The table below gives the lattice parameter a and formation energy of 14 crystals with the cubic Laves structure, as calculated with SevenNet-l3i5 in SevenNet 0.13.0.

```
crystal   a (Å)  formation energy (eV/atom)
ScIr2    7.4124                      −0.752
LuNi2    7.0543                      −0.532
ScAl2    7.5841                      −0.512
HfNi2    6.9112                      −0.485
ScCo2    6.8822                      −0.387
NaPt2    7.5909                      −0.377
HfW2     7.6265                      −0.193
NaCd2    8.5083                      −0.147
MgZn2    7.3960                      −0.123
HfV2     7.3155                       0.026
HfTa2    7.8425                       0.074
HfNb2    7.8099                       0.078
Li2La    8.5711                       0.082
Li2Lu    8.1022                       0.102
```

The largest lattice parameter a in the table is found for Li2La (8.5711 Å), and the smallest for ScCo2 (6.8822 Å). A tendency can be seen for the lattice parameter a to be larger where the formation energy is higher. This does not hold for ScCo2 and ScIr2. The formation energy of ScCo2 is higher (−0.387 eV/atom against −0.752 eV/atom), but its lattice parameter a is smaller, at 6.8822 Å against 7.4124 Å. When one element is exchanged for heavier members of the same group, as in HfV2 7.3155 Å, HfNb2 7.8099 Å, HfTa2 7.8425 Å, the lattice parameter a rises at each step.